## Crystals of space group P4/mmm: calculated volumes per atom

For 11 crystals of space group P4/mmm, we calculated the volumes per atom with PBEsol, using VASP, and the results are collected in the table below. The column for mean atomic mass is derived from each formula and does not depend on the calculations.

| crystal | mean atomic mass (u) | volume per atom (Å³) |
|---|---|---|
| AlBN2 | 16 | 6.988 |
| TiAlC2 | 25 | 9.831 |
| BaSrLi2F6 | 35 | 11.814 |
| MnAl5Co2Ni2 | 43 | 11.701 |
| Sr3HfTi2O9 | 45 | 12.513 |
| BaMgSn2O6 | 50 | 13.327 |
| Ba2ScTaO6 | 60 | 13.927 |
| LiSbTe2 | 96 | 27.340 |
| Rb2GeSnI6 | 112 | 43.127 |
| GdIn5Rh | 119 | 22.395 |
| NiHg | 130 | 14.876 |

The volume per atom and the mean atomic mass largely move together, so a larger volume per atom mostly comes with a higher mean atomic mass. An exception is LiSbTe2: its volume per atom is larger than that of NiHg (27.340 Å³ against 14.876 Å³), yet its mean atomic mass is lower (96 u against 130 u). The volume per atom ranges from 6.988 Å³ for AlBN2 up to 43.127 Å³ for Rb2GeSnI6.